**Crystals of space group F-43m that contain gallium compared by degree of spin polarisation near the Fermi level and maximum atomic spin moment**

For this exercise we calculated the degree of spin polarisation near the Fermi level and maximum atomic spin moment of 6 crystals of space group F-43m that contain gallium with r2SCAN, using VASP, and collected the results in the table. The crystal structures had been relaxed with PBE before these calculations.

\begin{tabular}{lrr}
\hline
crystal & degree of spin polarisation (\%) & max. spin moment of an atom (μB) \\
\hline
MnGaNiPt & 44.8 & 3.93 \\
GaFeNiPt & 48.8 & 3.23 \\
LaNdCrGa6 & 36.7 & 3.03 \\
LaLuCrGa6 & 2.3 & 2.88 \\
LaScCrGa6 & 7.1 & 2.83 \\
GaNiPtRe & 22.2 & 1.57 \\
\hline
\end{tabular}

Compare the degree of spin polarisation near the Fermi level with the maximum atomic spin moment: where one is higher, the other is usually larger too. GaNiPtRe and LaLuCrGa6 go against this. The degree of spin polarisation near the Fermi level is higher for GaNiPtRe (22.2 %) than for LaLuCrGa6 (2.3 %), whereas the maximum atomic spin moment of GaNiPtRe, 1.57 μB, is smaller than that of LaLuCrGa6, 2.88 μB. Keep in mind that these calculations say nothing about whether every one of these crystals can actually be made. Some are known only from calculations.